# Films with (001) faces, calculated mean nearest-neighbour distance and surface energy

The 14 films with (001) faces in the table come with their mean nearest-neighbour distance and surface energy. These are EAM results from LAMMPS.

<table>
<tr><th>crystal</th><th>crystal structure</th><th>film</th><th>mean nearest-neighbour distance (Å)</th><th>surface energy (J/m²)</th></tr>
<tr><td>Ni2Cu3(001)</td><td>C2/m</td><td>4.0 Å</td><td>2.45</td><td>2.08</td></tr>
<tr><td>Al3Ag(001)</td><td>C2/m</td><td>5.0 Å</td><td>2.63</td><td>1.07</td></tr>
<tr><td>Al4Ni3(001)</td><td>C2/m</td><td>13.7 Å</td><td>2.39</td><td>1.64</td></tr>
<tr><td>Zr2Cu(001)</td><td>I4/mmm</td><td>16.6 Å</td><td>2.80</td><td>1.30</td></tr>
<tr><td>Ta(001)</td><td>bcc</td><td>16.4 Å</td><td>2.85</td><td>2.03</td></tr>
<tr><td>Pt(001)</td><td>fcc</td><td>9.8 Å</td><td>2.70</td><td>1.65</td></tr>
<tr><td>W3Mo4(001)</td><td>C2/m</td><td>10.5 Å</td><td>2.69</td><td>2.55</td></tr>
<tr><td>Ag2Pd(001)</td><td>Immm</td><td>4.3 Å</td><td>2.76</td><td>1.16</td></tr>
<tr><td>Mo(001)</td><td>bcc</td><td>9.4 Å</td><td>2.72</td><td>2.47</td></tr>
<tr><td>Pt2Mo(001)</td><td>Immm</td><td>16.5 Å</td><td>2.70</td><td>2.28</td></tr>
<tr><td>Nb(001)</td><td>bcc</td><td>21.5 Å</td><td>2.82</td><td>2.36</td></tr>
<tr><td>AuPd(001)</td><td>P2/m</td><td>18.4 Å</td><td>2.78</td><td>1.18</td></tr>
<tr><td>Cu(001)</td><td>fcc</td><td>8.9 Å</td><td>2.55</td><td>1.31</td></tr>
<tr><td>TiW2(001)</td><td>Fmmm</td><td>13.3 Å</td><td>2.75</td><td>2.82</td></tr>
</table>

The surface energy does not follow the mean nearest-neighbour distance in any obvious way. The mean nearest-neighbour distance of Pt(001) (2.70 Å) is close to that of W3Mo4(001) (2.69 Å). The surface energy, however, is 1.65 J/m² for Pt(001) and 2.55 J/m² for W3Mo4(001). The highest surface energy in the table belongs to TiW2(001), at 2.82 J/m². The lowest belongs to Al3Ag(001), at 1.07 J/m². 3 crystals in the table contain molybdenum. Their mean surface energy is 2.43 J/m², compared with 1.69 J/m² for the remaining ones.